Below are estimated Vickers hardness, density and Debye temperature for 8 crystals that contain germanium. All numbers come from PET-MAD-S 1.6 calculations run in UPET 0.3.1.

| crystal | structure | estimated Vickers hardness (GPa) | density (g/cm³) | elastic Debye temperature (K) |
|---|---|---|---|---|
| Si4GeC5 | Imm2 | 25.8 | 3.82 | 995.60 |
| Si9Ge | Cm | 8.2 | 2.65 | 547.21 |
| GeSn2C | R3m | 5.4 | 6.11 | 287.35 |
| Ge4Sn | Imm2 | 4.8 | 5.36 | 275.03 |
| GeSn14C | F-43m | 3.0 | 5.74 | 194.52 |
| Si5Ge6Sn | P3m1 | 6.3 | 4.27 | 366.50 |
| Si3GeC2 | Cmc2_1 | 17.4 | 3.87 | 765.52 |
| Si6GeSn | Cm | 7.1 | 3.38 | 437.97 |

Between Si9Ge (2.65 g/cm³) and GeSn2C (6.11 g/cm³) lies the whole spread of density in this table. In general, the density falls as the Debye temperature rises, with a few departures. Si4GeC5 and Si9Ge go against this: Si4GeC5 has the higher Debye temperature (995.60 K against 547.21 K), yet its density is higher, 3.82 g/cm³ against 2.65 g/cm³.